Calculated mean nearest-neighbour distance, band gap and density for crystals that contain oxygen

We calculate the mean nearest-neighbour distance, band gap and density of 11 crystals that contain oxygen with PBE, running GPAW 26.7.0, and collect the results in this table. Unlike the other columns, the mean atomic mass follows from the formula rather than from the calculations.

```
crystal             mean atomic mass (u)  mean nearest-neighbour distance (Å)  band gap (eV)  density (g/cm³)
MgCd3O4 (Pm-3m)                     53.2                                 2.34            0.0            6.917
MgCdO2 (P4/mmm)                     42.2                                 2.28            0.3            5.873
CeO2 (rutile)                       57.4                                 2.27            1.9            5.920
Nb2CO (P-6m2)                       53.5                                 2.25            0.0            7.848
ZrNbPb2O6 (P4/mmm)                  69.5                                 2.22            0.0            8.193
Ba2HfTiO6 (P4mm)                    59.7                                 2.16            2.4            6.986
TaInAg2O5 (P4mm)                    65.7                                 2.11            0.0            7.280
MnSnO3 (R-3)                        44.3                                 2.08            0.0            5.936
SnTe2O6 (Pa-3)                      52.2                                 1.91            3.3            4.864
LuAsO4 (I4_1/amd)                   52.3                                 1.82            3.5            6.612
ZrSiO4 (P6_3mc)                     30.6                                 1.69            4.9            2.135
```

- A larger band gap generally goes with a lower density in this table.
- Ba2HfTiO6 and MnSnO3 run against this tendency: Ba2HfTiO6 has the larger band gap (2.4 eV against 0.0 eV), yet its density is higher (6.986 g/cm³ against 5.936 g/cm³).
- The tendency likewise fails for LuAsO4 and MgCdO2. With 3.5 eV, the band gap of LuAsO4 is larger than the 0.3 eV of MgCdO2, while the density of LuAsO4 is higher, at 6.612 g/cm³ against 5.873 g/cm³.

Expect band gaps from PBE to be smaller than measured band gaps in most cases.